# Poisson's ratio and maximum zone-centre phonon frequency without LO shift of crystals that contain caesium

What the table holds is the Poisson's ratio and maximum zone-centre phonon frequency without LO shift of 9 crystals that contain caesium, and every value comes from a PBEsol calculation run in VASP 6.6.1.

\begin{tabular}{lrrr}
\hline
crystal & structure & Poisson's ratio & max. phonon at Γ, no LO shift (cm⁻¹) \\
\hline
Cs3NbO8 & I-42m & 0.3272 & 910 \\
CsO & P6\_3/mmc & 0.4197 & 812 \\
Cs3HF2 & Immm & 0.2814 & 587 \\
CsCdF3 & cubic perovskite & 0.3163 & 381 \\
CsTiTlCl6 & P3m1 & 0.2777 & 329 \\
Cs2Cd2Br3F3 & R-3m & 0.2926 & 318 \\
Cs2O & R-3m & 0.2802 & 287 \\
CsBiTe2 & R-3m & 0.2720 & 127 \\
CsI & CsCl type & 0.2439 & 58 \\
\hline
\end{tabular}

- Nothing in the table has a maximum zone-centre phonon frequency without LO shift above that of Cs3NbO8, 910 cm⁻¹, or below that of CsI, 58 cm⁻¹.
- On the whole, Poisson's ratio and maximum zone-centre phonon frequency without LO shift go up together, in the sense that crystals whose Poisson's ratio is higher mostly have a higher maximum zone-centre phonon frequency without LO shift.
- One exception is CsO against Cs3NbO8: CsO has the higher Poisson's ratio (0.4197 against 0.3272), yet its maximum zone-centre phonon frequency without LO shift is lower, 812 cm⁻¹ against 910 cm⁻¹.